For this table I ran Quantum ESPRESSO with PBEsol on 7 crystals of three elements and took their basal-plane phonon-limited electron mobility at 300 K and Young's modulus from the output. For the mobility, the bands were fitted to HSE06 in VASP, and the electron–phonon couplings come from a GGA in Quantum ESPRESSO.

<table>
<tr><th>crystal</th><th>basal-plane phonon-limited electron mobility at 300 K (cm²/(V s))</th><th>Young's modulus (GPa)</th></tr>
<tr><td>NaInSe2 (R-3m)</td><td>88</td><td>63.40</td></tr>
<tr><td>GaAlAs2 (R3m)</td><td>4249</td><td>103.55</td></tr>
<tr><td>MgGeN2 (R3m)</td><td>989</td><td>178.84</td></tr>
<tr><td>GaBP2 (P3m1)</td><td>467</td><td>197.21</td></tr>
<tr><td>Y2AlN3 (P-3m1)</td><td>457</td><td>247.70</td></tr>
<tr><td>AlBN2 (R3m)</td><td>219</td><td>357.76</td></tr>
<tr><td>GaAlN2 (R-3m)</td><td>514</td><td>434.98</td></tr>
</table>

The spread in Young's modulus is set by GaAlN2, at 434.98 GPa, and NaInSe2, at 63.40 GPa. Young's modulus and basal-plane phonon-limited electron mobility at 300 K don't seem to be connected here in any obvious way. For the 4 crystals that contain nitrogen I get a mean Young's modulus of 304.82 GPa, against 121.39 GPa for all the others.